The table below lists the density of states near the Fermi level and work function of 6 films with (11-20) faces, all calculated with PBE in Quantum ESPRESSO. For the structures, we used geometries relaxed with PBEsol.

| crystal | crystal structure | film | DOS within 0.2 eV of the Fermi level (states/eV per atom) | work function (eV) |
|---|---|---|---|---|
| Ag2Au3Hg(11-20) | – | 9 Å, Hg at the surface | 0.317 | 4.5 |
| Cd5Ag3Au2(11-20) | – | 8 Å, Au at the surface | 0.392 | 4.3 |
| ZrWC2(11-20) | – | 9 Å, W at the surface | 0.531 | 3.8 |
| CaMgSi(11-20) | P-6m2 | 11.4 Å | 0.559 | 3.8 |
| TiN(11-20) | – | 7 Å, Ti at the surface | 0.601 | 3.9 |
| SrCaLa2(11-20) | – | 8 Å, Ca at the surface | 1.874 | 2.8 |

Of all the entries, Ag2Au3Hg(11-20) comes out with the largest work function (4.5 eV) and SrCaLa2(11-20) with the smallest work function (2.8 eV). Crystals with a larger work function mostly show a lower density of states near the Fermi level, with some exceptions. Comparing TiN(11-20) and ZrWC2(11-20) shows an exception. The work function is larger for TiN(11-20) (3.9 eV) than for ZrWC2(11-20) (3.8 eV). The density of states near the Fermi level, however, is higher for TiN(11-20) (0.601 states/eV per atom) than for ZrWC2(11-20) (0.531 states/eV per atom).